Films that contain gallium compared by electron affinity, band gap and ionisation energy

The table lists the electron affinity, band gap and ionisation energy of 12 films that contain gallium, calculated with WC in SIESTA 5.4.2. Geometries were relaxed with r2SCAN in a preceding step.

| crystal | crystal structure | film | electron affinity (eV) | band gap (eV) | ionisation energy (eV) |
|---|---|---|---|---|---|
| AlGaInAs3(010) | Imm2 | 8.2 Å | 3.9 | 1.07 | 4.99 |
| GaAs(001) | Pa-3 | 6.9 Å | 3.9 | 1.38 | 5.24 |
| AlGa2As3(11-20) | P3m1 | 6.0 Å | 4.8 | 0.32 | 5.11 |
| Ga5As3P2(100) | Imm2 | 7.9 Å | 3.9 | 1.11 | 5.03 |
| GaAlN2(11-20) | P3m1 | 4.7 Å | 3.8 | 1.60 | 5.41 |
| Al3GaO6(11-20) | R-3 | 9.8 Å | 4.4 | 3.41 | 7.78 |
| Al2GaSb3(11-20) | P3m1 | 8.7 Å | 3.9 | 0.75 | 4.67 |
| GaIn4As5(100) | I-4 | 14.2 Å | 3.7 | 0.80 | 4.52 |
| Ga2In3As5(11-20) | R3m | 4.2 Å | 3.5 | 1.66 | 5.19 |
| GaInO3(11-20) | R3c | 5.3 Å | 5.4 | 1.35 | 6.71 |
| Al3GaIn2As3P3(010) | Cm | 6.1 Å | 4.6 | 0.56 | 5.16 |
| Sr2GaSbO6(100) | I4/m | 8.3 Å | 4.7 | 1.09 | 5.79 |

Crystals with a larger band gap mostly have a higher ionisation energy. One exception: AlGaInAs3(010) has a larger band gap than Al3GaIn2As3P3(010) (1.07 eV against 0.56 eV), while its ionisation energy is lower (4.99 eV against 5.16 eV).

The tendency also fails for GaIn4As5(100) and AlGa2As3(11-20). Although the band gap of GaIn4As5(100) is larger (0.80 eV against 0.32 eV), its ionisation energy is lower (4.52 eV against 5.11 eV for AlGa2As3(11-20)). Mean band gap: 1.95 eV for the 3 crystals that contain oxygen, 1.03 eV for the rest.